## Calculated density and volume per atom of crystals that contain niobium

We compute the density and volume per atom of 17 crystals that contain niobium with RPBE, using VASP 6.6.1, and collect the results in the table below. Unlike the other columns, the mean atomic mass is not a calculated result. It follows from the formula alone.

```json
[
  {"crystal": "Ti2NbAl5", "structure": "P4/mmm", "mean atomic mass (u)": 40.44, "density (g/cm³)": 4.1, "volume per atom (Å³)": 16.5},
  {"crystal": "ZrNb2V3N6", "structure": "P3m1", "mean atomic mass (u)": 42.83, "density (g/cm³)": 7.0, "volume per atom (Å³)": 10.2},
  {"crystal": "Nb2Si2CN", "structure": "P4mm", "mean atomic mass (u)": 44.67, "density (g/cm³)": 6.3, "volume per atom (Å³)": 11.8},
  {"crystal": "TiNbAl4Ni2", "structure": "Pmm2", "mean atomic mass (u)": 45.76, "density (g/cm³)": 5.1, "volume per atom (Å³)": 15.0},
  {"crystal": "NbB", "structure": "Cmcm", "mean atomic mass (u)": 51.86, "density (g/cm³)": 7.4, "volume per atom (Å³)": 11.6},
  {"crystal": "HfNbB4", "structure": "Immm", "mean atomic mass (u)": 52.44, "density (g/cm³)": 8.9, "volume per atom (Å³)": 9.8},
  {"crystal": "NbN", "structure": "I4_1md", "mean atomic mass (u)": 53.46, "density (g/cm³)": 8.0, "volume per atom (Å³)": 11.1},
  {"crystal": "Nb3Mo2CN4", "structure": "Amm2", "mean atomic mass (u)": 53.87, "density (g/cm³)": 8.3, "volume per atom (Å³)": 10.8},
  {"crystal": "NbMoN2", "structure": "P-6m2", "mean atomic mass (u)": 54.22, "density (g/cm³)": 8.4, "volume per atom (Å³)": 10.7},
  {"crystal": "Nb4Al2CN", "structure": "P-3m1", "mean atomic mass (u)": 56.45, "density (g/cm³)": 6.4, "volume per atom (Å³)": 14.7},
  {"crystal": "NbP", "structure": "I4_1md", "mean atomic mass (u)": 61.94, "density (g/cm³)": 6.3, "volume per atom (Å³)": 16.3},
  {"crystal": "NbP", "structure": "Cmcm", "mean atomic mass (u)": 61.94, "density (g/cm³)": 6.6, "volume per atom (Å³)": 15.6},
  {"crystal": "HfNb3N4", "structure": "Pm-3m", "mean atomic mass (u)": 64.15, "density (g/cm³)": 9.4, "volume per atom (Å³)": 11.4},
  {"crystal": "Cs2TaNbS6", "structure": "Fm-3m", "mean atomic mass (u)": 73.20, "density (g/cm³)": 4.9, "volume per atom (Å³)": 24.9},
  {"crystal": "NbWC2", "structure": "P4/mmm", "mean atomic mass (u)": 75.19, "density (g/cm³)": 11.3, "volume per atom (Å³)": 11.0},
  {"crystal": "NbAs", "structure": "I4_1md", "mean atomic mass (u)": 83.91, "density (g/cm³)": 7.7, "volume per atom (Å³)": 18.1},
  {"crystal": "Hf3NbN4", "structure": "Pm-3m", "mean atomic mass (u)": 85.55, "density (g/cm³)": 12.1, "volume per atom (Å³)": 11.7}
]
```

Of all entries, Cs2TaNbS6 shows the largest volume per atom, at 24.9 Å³, while HfNbB4 shows the smallest volume per atom, at 9.8 Å³. A larger volume per atom mostly goes with a lower density in this set.

Compared with ZrNb2V3N6, Hf3NbN4 has a larger volume per atom (11.7 Å³ against 10.2 Å³), yet a higher density (12.1 g/cm³ against 7.0 g/cm³), contrary to the trend. Heavier atoms explain why Hf3NbN4 is denser than ZrNb2V3N6 even with more volume per atom. Its mean atomic mass of 85.55 u exceeds the 42.83 u of ZrNb2V3N6, and density depends on mean atomic mass divided by volume per atom. The volume per atom grows steadily through NbN 11.1 Å³, NbP (I4_1md) 16.3 Å³, NbAs 18.1 Å³, where a single element descends its group. For the 8 entries that contain nitrogen, the average volume per atom comes to 11.6 Å³, while the remaining entries average 15.4 Å³. Whether all of these crystals can be prepared remains open from such calculations, since some exist only on paper.